# Computed values for point defects in crystals that contain arsenic: outward shift of the neighbours and defect formation energy

Using the unnamed code with r2SCAN, the outward shift of the neighbours and defect formation energy were calculated for 11 point defects in crystals that contain arsenic, and the results are gathered in the table.

\begin{tabular}{lrrrr}
\hline
crystal & crystal structure & defect & mean outward shift of neighbours (Å) & defect formation energy (eV) \\
\hline
Al3InSbAs2P & Amm2 & Sb-on-P antisite, cell of 32 atoms & 0.190 & 1.136 \\
Al5As2P3 & I-4m2 & Al-on-P antisite (site 1 of 2), cell of 50 atoms & 0.170 & 4.585 \\
Ga2AsP & P-4m2 & As-on-Ga antisite, cell of 32 atoms & 0.140 & 2.651 \\
In2SbAs & P-4m2 & Sb-on-As antisite, cell of 32 atoms & 0.128 & 0.298 \\
Ga2AsN & Cm & N vacancy (site 1 of 4), cell of 31 atoms & 0.103 & 1.981 \\
GaB6As & C2 & As-on-Ga antisite (site 1 of 2), cell of 32 atoms & 0.028 & -1.012 \\
Sc5As4Se & I4/m & Sc vacancy (next to 4 As and 2 Se), cell of 29 atoms & 0.025 & 3.701 \\
In4SbAsP2 & Amm2 & In-on-Sb antisite, cell of 32 atoms & 0.003 & 1.523 \\
Al5GaAs3P3 & P3m1 & Ga-on-Al antisite (site 3 of 5), cell of 48 atoms & 0.001 & 0.384 \\
Zn2SiGeAs4 & I-4 & Si-on-Ge antisite, cell of 40 atoms & -0.065 & -0.194 \\
AlGa2As2N & Pm & Al vacancy (next to 4 As), cell of 23 atoms & -0.296 & 2.868 \\
\hline
\end{tabular}

The outward shift of the neighbours does not follow the defect formation energy in any clear way across this set.